Computed density, formation energy and mean nearest-neighbour distance of crystals of three elements

The following 16 crystals of three elements were calculated with PET-MAD-S 1.6+D3(BJ) in UPET 0.3.1. The table gives their density, formation energy and mean nearest-neighbour distance. The mean atomic mass is computed from the formula and is not an output of the calculations.

| crystal | structure | density (g/cm³) | mean atomic mass (u) | formation energy (eV/atom) | mean nearest-neighbour distance (Å) |
|---|---|---|---|---|---|
| TiPbCl6 | R3 | 3.52 | 58.47 | −1.7042 | 2.4074 |
| Ru4Ge3C | R3 | 9.83 | 79.27 | 0.0184 | 2.1727 |
| Zn3Cd2S5 | R3m | 4.50 | 58.13 | −0.9463 | 2.3592 |
| GaIn3Se4 | Pm | 5.42 | 91.26 | −0.6619 | 2.5704 |
| Ga3Sb2As | Imm2 | 5.55 | 87.94 | −0.2770 | 2.5160 |
| KBiS2 | R-3m | 4.83 | 78.05 | −1.0384 | 2.9267 |
| SnPb3I8 | P2/m | 5.76 | 146.29 | −0.9430 | 3.2156 |
| Sb2Te2Se | R3m | 6.26 | 115.54 | −0.1822 | 2.9443 |
| Ag5I4F | I4/mmm | 6.54 | 106.59 | −0.4964 | 2.6454 |
| Nb2Br5Cl3 | Cm | 4.18 | 69.17 | −1.3823 | 2.4812 |
| Sb4Te3S3 | Cm | 5.55 | 96.60 | −0.2400 | 2.7607 |
| In2PN | P3m1 | 5.70 | 68.66 | −0.1006 | 2.2811 |
| MgHgS2 | P-4m2 | 5.01 | 72.25 | −0.9875 | 2.4697 |
| Sr2SCl2 | Ibam | 2.87 | 55.64 | −2.6048 | 2.8529 |
| Mo2Se3S | Pmn2_1 | 6.35 | 76.81 | −0.8298 | 2.4648 |
| GaAlAs2 | P3m1 | 4.54 | 61.64 | −0.5080 | 2.4442 |

As a rule, the density rises as the formation energy rises, although individual crystals deviate. One exception is Sb4Te3S3 compared with Mo2Se3S. Its formation energy of −0.2400 eV/atom exceeds the −0.8298 eV/atom of Mo2Se3S, while its density of 5.55 g/cm³ is lower than the 6.35 g/cm³ of Mo2Se3S.

The tendency also fails for In2PN relative to Ag5I4F. The formation energy of In2PN is higher (−0.1006 eV/atom compared with −0.4964 eV/atom), whereas its density is lower, with 5.70 g/cm³ compared with 6.54 g/cm³. Splitting the table, the 3 crystals that contain chlorine give a mean density of 3.52 g/cm³ and the others a mean of 5.83 g/cm³.